## Computed mean nearest-neighbour distance, energy above the bulk and layer spacing: sheets that contain selenium

The mean nearest-neighbour distance, energy above the bulk and layer spacing shown here for 10 sheets that contain selenium are calculated values. VASP was used, with r2SCAN+rVV10 as the method.

| crystal | form | mean nearest-neighbour distance (Å) | energy above the bulk (J/m²) | layer spacing (Å) |
|---|---|---|---|---|
| Ge5Sn3Se4S4 | 2 layers | 2.5037 | 0.52 | 11.0433 |
| SnSe2 | 4 layers | 2.7115 | 0.28 | 6.2432 |
| SnSe | 2 layers | 2.7226 | 0.51 | 5.7712 |
| GeSnTeSe | 3 layers | 2.6683 | 0.46 | 5.7764 |
| LuTaSe2S2 | 2 layers | 2.5243 | 0.33 | 5.9824 |
| GaInSe3 | 2 layers | 2.4906 | 0.37 | 9.6322 |
| HfSe2 | 4 layers | 2.6662 | 0.31 | 6.2292 |
| GeSb2Se4 | 2 layers | 2.7656 | 0.37 | 13.2955 |
| Hf2TeSe2S | 4 layers | 2.6345 | 0.29 | 6.4456 |
| MoSeS | 3 layers | 2.4486 | 0.43 | 6.3678 |

Among the listed crystals, the energy above the bulk is highest for Ge5Sn3Se4S4, at 0.52 J/m², and lowest for SnSe2, at 0.28 J/m². When the energy above the bulk and the mean nearest-neighbour distance are compared across the table, no consistent relation is found. Among the listed crystals, 4 contain tin. Their mean energy above the bulk is 0.44 J/m², against 0.35 J/m² for the others.